# Results for crystals that contain chlorine: formation energy and band gap

The formation energy and band gap reported here for 16 crystals that contain chlorine are calculated values. They were obtained with the unnamed code, using rVV10.

| crystal | structure | formation energy (eV/atom) | band gap (eV) |
|---|---|---|---|
| As2H2C9S2Cl2 | P-1 | 0.1142 | 0.78 |
| H5SeC9ClO | P-1 | −0.1568 | 1.08 |
| In2NCl | P3m1 | −0.1911 | 0.00 |
| PdH12C12N2Cl4 | P-1 | −0.2638 | 1.17 |
| H3CCl | P2_1/c | −0.3277 | 5.10 |
| HCCl2 | P2_1/c | −0.3447 | 4.81 |
| Ga2NCl | P3m1 | −0.4154 | 0.00 |
| ZnIn2P2Cl2 | R3m | −0.4168 | 0.00 |
| Au2ReCl6 | R-3 | −0.4923 | 0.28 |
| BiTeCl | P6_3mc | −0.6831 | 0.99 |
| Cu2ReCl6 | R-3 | −0.7127 | 0.38 |
| Al2NCl | P3m1 | −0.8082 | 0.00 |
| MnCoBr2Cl2 | C2/m | −0.8784 | 0.00 |
| ZrPbCl6 | Pmma | −1.4709 | 0.00 |
| MgMnBr2Cl2 | C2/m | −1.5254 | 1.39 |
| RbKAl2Cl8 | Cmmm | −1.8117 | 3.49 |

A systematic dependence of the formation energy on the band gap cannot be identified from these data. The formation energy increases steadily in the series Al2NCl −0.8082 eV/atom, Ga2NCl −0.4154 eV/atom, In2NCl −0.1911 eV/atom, where a single element is replaced by successively heavier members of its group.